### Density and volume per atom of crystals of space group Pm that contain sulfur

Each row of the table is one of 10 crystals of space group Pm that contain sulfur, and the columns give the density and volume per atom. These values were obtained by calculation with r2SCAN in VASP 6.6.1.

```json
[
  {"crystal": "Hg6TeSe3S2", "density (g/cm³)": 7.684, "volume per atom (Å³)": 29.39},
  {"crystal": "Pb8Se5S3", "density (g/cm³)": 7.818, "volume per atom (Å³)": 28.52},
  {"crystal": "Hg2Pb6Se5S3", "density (g/cm³)": 7.781, "volume per atom (Å³)": 28.48},
  {"crystal": "Zn2Pb6Se5S3", "density (g/cm³)": 7.044, "volume per atom (Å³)": 27.48},
  {"crystal": "Cd2Pb6Se5S3", "density (g/cm³)": 7.613, "volume per atom (Å³)": 26.71},
  {"crystal": "Mg6TeSe3S2", "density (g/cm³)": 3.055, "volume per atom (Å³)": 26.02},
  {"crystal": "CdSnPbS3", "density (g/cm³)": 6.037, "volume per atom (Å³)": 24.50},
  {"crystal": "Zn4TeSeS2", "density (g/cm³)": 4.918, "volume per atom (Å³)": 22.46},
  {"crystal": "LaLu4Sc3S12", "density (g/cm³)": 5.082, "volume per atom (Å³)": 22.19},
  {"crystal": "Pd2Te2SeS", "density (g/cm³)": 7.372, "volume per atom (Å³)": 21.74}
]
```

Sort the rows by volume per atom and the density mostly climbs along with it, so a larger volume per atom usually means a higher density. Not every pair follows this rule. Mg6TeSe3S2 has a larger volume per atom than Pd2Te2SeS (26.02 Å³ against 21.74 Å³), yet its density is lower: 3.055 g/cm³ against 7.372 g/cm³.

The density of a crystal follows from two numbers: the mean atomic mass and the volume per atom. Dividing the first, in u, by the second, in Å³, and multiplying by 1.6605 gives g/cm³. The largest volume per atom belongs to Hg6TeSe3S2 (29.39 Å³), the smallest to Pd2Te2SeS (21.74 Å³).